# Table of defect formation energy and gap between filled and empty levels for point defects in crystals that contain oxygen

This table lists defect formation energy and gap between filled and empty levels for 14 point defects in crystals that contain oxygen. All values were calculated with PBEsol in VASP 6.6.1.

| crystal | crystal structure | defect | defect formation energy (eV) | gap between filled and empty levels (eV) |
|---|---|---|---|---|
| CrGaO3 | R32 | F interstitial, cell of 41 atoms | 0.32 | 0.837 |
| CuAg7O4 | R-3m | Cu interstitial, cell of 25 atoms | 0.54 | 0.000 |
| Na2LiSbO4 | P-6m2 | O vacancy (next to 1 Sb), −1% biaxial strain in the (0001) plane, cell of 31 atoms | 1.26 | 0.103 |
| LaScFeBiO6 | R3 | F interstitial, cell of 31 atoms | -1.63 | 0.000 |
| KBe2BO3F2 | R32 | Li interstitial, cell of 37 atoms | 1.52 | 0.000 |
| ZnPt3O6 | Cmmm | O vacancy (4-fold site), cell of 29 atoms | 3.09 | 0.000 |
| NaRhO2 | R-3m | Na vacancy, −3% biaxial strain in the (0001) plane, cell of 27 atoms | 1.77 | 0.000 |
| HfTiO4 | Pmc2_1 | Ti-on-Hf antisite, cell of 24 atoms | 1.01 | 2.670 |
| ScNbO4 | P2/c | Sc-on-Nb antisite, cell of 24 atoms | 3.61 | 0.000 |
| SrTiO3 | I4/mcm | O vacancy (6-fold site), cell of 39 atoms | 5.31 | 0.000 |
| ScGa2InO6 | R3 | Sc vacancy, cell of 39 atoms | 12.94 | 0.000 |
| Ag2CO3 | P2_1/m | Ag vacancy, cell of 35 atoms | 0.00 | 0.000 |
| Ba2ZrHfO6 | P4/mmm | Ba vacancy, cell of 29 atoms | 8.73 | 0.000 |
| Mg2ZrO4 | Imma | O vacancy (next to 2 Mg and 2 Zr), cell of 27 atoms | 6.75 | 1.067 |

Sorting by defect formation energy gives no clear order in gap between filled and empty levels. The defect formation energy ranges from -1.63 eV for the F interstitial in LaScFeBiO6 to 12.94 eV for the Sc vacancy in ScGa2InO6.

The defects carry no charge. Atoms added or removed are taken from or given to the pure elements.